The table below contains 9 films with (10-10) faces, together with their minimum direct gap, mean nearest-neighbour distance and surface energy as calculated in GPAW with PBE.

```
crystal	crystal structure	film	minimum direct gap (eV)	mean nearest-neighbour distance (Å)	surface energy (J/m²)
ZnTe(10-10)	wurtzite	7.5 Å	1.74	2.5956	0.21
PbS(10-10)	P6_3mc	3.6 Å	0.83	2.8090	0.29
HgSe(10-10)	P3_221	8.7 Å	1.19	2.5199	0.38
K2Si2Pb2O7(10-10)	P-3	14.9 Å	3.16	1.9065	0.45
GaAs(10-10)	wurtzite	14.1 Å	0.70	2.4698	0.48
AlP(10-10)	wurtzite	16.7 Å	1.94	2.3555	0.79
ZrSiC2(10-10)	P6_3mc	5.9 Å	0.88	1.9516	1.36
AlN(10-10)	P6_3/mmc	5.7 Å	1.81	1.8830	1.80
Si5SnC6(10-10)	P31m	14.3 Å	2.09	1.8823	2.36
```

As a general tendency, the mean nearest-neighbour distance is smaller where the minimum direct gap is larger. One exception concerns ZnTe(10-10) and GaAs(10-10). The minimum direct gap is larger for ZnTe(10-10) (1.74 eV) than for GaAs(10-10) (0.70 eV), while the mean nearest-neighbour distance of ZnTe(10-10), at 2.5956 Å, is larger than that of GaAs(10-10), at 2.4698 Å. The minimum direct gap ranges from 0.70 eV for GaAs(10-10) to 3.16 eV for K2Si2Pb2O7(10-10). Separating the 3 crystals that contain silicon from the rest gives a mean minimum direct gap of 2.04 eV for the former and 1.37 eV for the latter.